Sheets that contain gallium: minimum direct gap, interlayer binding energy and layer spacing

For 7 sheets that contain gallium, the minimum direct gap, interlayer binding energy and layer spacing were calculated at the r2SCAN+D3(BJ) level using VASP. The results are collected in the following table.

```
crystal                           form  minimum direct gap (eV)  binding energy of the two layers (J/m²)  layer spacing (Å)
GaInS2              parallel, S over S                    2.066                                   0.1624             8.6546
GaSe              parallel, Se over Se                    2.269                                   0.1668             8.6762
GaInTe2     parallel, Te over a hollow                    1.280                                   0.2353             8.7414
GaInSe2  turned 180°, Se over a hollow                    1.511                                   0.2473             8.3057
Ga2TeSe  turned 180°, Se over a hollow                    1.382                                   0.2481             8.2602
GaInSeS     parallel, Se over a hollow                    1.708                                   0.2512             8.1328
GaS                parallel, S over Ga                    2.786                                   0.2609             7.7813
```

The layer spacing is largest for GaInTe2 and smallest for GaS, at 8.7414 Å and 7.7813 Å respectively. As a rule, though not without exception, a crystal with a larger layer spacing has a lower interlayer binding energy.

The trend does not hold for every pair. GaInTe2 has the larger layer spacing (8.7414 Å against 8.6546 Å), yet its interlayer binding energy is higher than that of GaInS2 (0.2353 J/m² against 0.1624 J/m²). Split the table into the 3 crystals that contain sulfur and the rest. The mean layer spacing is 8.1896 Å for the first group and 8.4959 Å for the second.